Log entry: net spin moments per atom of crystals that contain bismuth

This entry collects net spin moments per atom of 8 crystals that contain bismuth. We calculated everything with LDA+U, using VASP 6.6.1. The crystal structures were relaxed beforehand with PBE. For the mean atomic mass, the formula is all we need, so it isn't a result of the calculations.

| crystal | structure | net moment per atom (μB) | mean atomic mass (u) |
|---|---|---|---|
| BiFeO3 | R3c | 0.00 | 62.6 |
| AlRuBi2O6 | I4/m | 0.10 | 64.2 |
| BaSrCrBiO6 | F-43m | 0.11 | 58.2 |
| BaSrCrBiSe6 | F-43m | 0.30 | 96.0 |
| BaSrCrBiS6 | F-43m | 0.32 | 67.8 |
| AlFeBiAsO6 | R3 | 0.50 | 46.3 |
| La2FeBiO6 | R-3 | 0.50 | 63.9 |
| AlFeBi2O6 | R3 | 0.50 | 59.7 |

Swapping one element for the next one down its group doesn't change the net spin moment per atom consistently: BaSrCrBiO6 0.11 μB, BaSrCrBiS6 0.32 μB, BaSrCrBiSe6 0.30 μB. We see no clear connection between mean atomic mass and net spin moment per atom for these crystals. The mean atomic mass of AlRuBi2O6 (64.2 u) is almost that of La2FeBiO6 (63.9 u), while the net spin moment per atom is 0.10 μB for AlRuBi2O6 and 0.50 μB for La2FeBiO6.

These results don't settle whether each crystal can be made. Some of them exist only on paper.